Minimum direct gaps in crystals that contain sulfur

Calculations with PBEsol+D3(BJ) in VASP provide the minimum direct gaps of the 6 crystals that contain sulfur compiled below. Structural relaxation preceded the calculations and was carried out with HSE06+D3. Mean atomic masses were determined from the formulas and are not computed results.

```
crystal     structure  mean atomic mass (u)  minimum direct gap (eV)
H4CSN2         Pmc2_1                  9.51                    3.358
H2C5S2N2       P2_1/c                 14.02                    1.797
CS2              Pnma                 25.38                    3.296
H2C9S2I2N2        P-1                 26.83                    1.484
SnS2             R-3m                 60.94                    1.677
Sb2S3            Pnma                 67.94                    1.311
```

The data show a tendency for the mean atomic mass to be lower in crystals whose minimum direct gap is larger. CS2 and H2C5S2N2 depart from this tendency. CS2 has the larger minimum direct gap (3.296 eV against 1.797 eV), yet its mean atomic mass (25.38 u) is higher than that of H2C5S2N2 (14.02 u). The minimum direct gap of H4CSN2, 3.358 eV, is the largest minimum direct gap in the set. At the other end lies Sb2S3, with 1.311 eV.